Values of shear modulus and maximum zone-centre phonon frequency without LO shift in a set of crystals of four elements

The table lists the shear modulus and maximum zone-centre phonon frequency without LO shift of 18 crystals of four elements, calculated with Stillinger-Weber in LAMMPS.

| crystal | structure | shear modulus (GPa) | max. phonon at Γ, no LO shift (cm⁻¹) |
|---|---|---|---|
| Cd4HgTe4Se | Imm2 | 19.7 | 223.67 |
| CdHg2Te2Se | Imm2 | 17.9 | 228.31 |
| Cd3HgTe2Se2 | Pm | 22.3 | 240.96 |
| Cd3Hg3Te4Se2 | P3m1 | 19.2 | 241.23 |
| ZnCdHg4Te6 | Cm | 16.3 | 248.37 |
| ZnCd2Te2Se | Imm2 | 23.4 | 289.96 |
| Zn2CdTe2Se | P3m1 | 23.6 | 300.83 |
| Zn5HgTe4Se2 | P3m1 | 23.9 | 307.49 |
| Hg6TeSe3S2 | C2 | 19.4 | 333.78 |
| Cd3HgTe2S2 | P3m1 | 23.6 | 348.88 |
| CdHg2Se2S | Cmc2_1 | 24.6 | 352.34 |
| CdHg2SeS2 | Cmc2_1 | 26.8 | 354.28 |
| Cd5Te2SeS2 | R3m | 26.7 | 354.59 |
| Cd3Hg3TeS5 | P3m1 | 27.6 | 366.39 |
| Zn3Cd5Se7S | R3m | 31.2 | 366.92 |
| ZnHg2Te2S | P3m1 | 17.6 | 391.45 |
| Zn6Te3Se2S | P3m1 | 33.6 | 411.46 |
| Zn4HgSe2S3 | Cm | 27.9 | 456.03 |

In most cases, the higher the shear modulus, the higher the maximum zone-centre phonon frequency without LO shift. Compared with ZnHg2Te2S, Zn5HgTe4Se2 has a higher shear modulus (23.9 GPa versus 17.6 GPa) and yet a lower maximum zone-centre phonon frequency without LO shift (307.49 cm⁻¹ versus 391.45 cm⁻¹). The mean maximum zone-centre phonon frequency without LO shift is 373.61 cm⁻¹ among the 10 crystals that contain sulfur and 260.10 cm⁻¹ among the rest. CdHg2Te2Se and ZnHg2Te2S nearly match in shear modulus (17.9 GPa, 17.6 GPa) but not in maximum zone-centre phonon frequency without LO shift (228.31 cm⁻¹, 391.45 cm⁻¹).